# Point defects in crystals that contain oxygen: gap between filled and empty levels and maximum atomic spin moment

This section reports calculated gap between filled and empty levels and maximum atomic spin moment for 7 point defects in crystals that contain oxygen. All values come from HSE06 calculations carried out in VASP 6.6.1. Note on method: the structures were relaxed with r2SCAN+rVV10 ahead of, and independently of, the calculations reported here.

| crystal | crystal structure | defect | gap between filled and empty levels (eV) | max. spin moment of an atom (μB) |
|---|---|---|---|---|
| PbO | P4/nmm | In-doped, cell of 32 atoms | 1.30 | 0.277 |
| SrBi2O4 | C2/m | P-doped, cell of 28 atoms | 1.45 | 0.351 |
| CuSiO3 | Pmma | 12.5% Sn | 3.47 | 0.752 |
| MoO3 | Pnma | 25% Ag | 0.08 | 0.839 |
| NiH2O2 | P-3m1 | H vacancy, cell of 44 atoms | 0.00 | 1.732 |
| HgO | P3_221 | 8.33% Co | 1.49 | 2.669 |
| CrClO | Pmmn | O interstitial, cell of 25 atoms | 3.39 | 2.914 |

There is no evident trend linking the maximum atomic spin moment to the gap between filled and empty levels across these entries. The largest maximum atomic spin moment in the table belongs to the O interstitial in CrClO (2.914 μB). The smallest maximum atomic spin moment belongs to In-doped PbO (0.277 μB).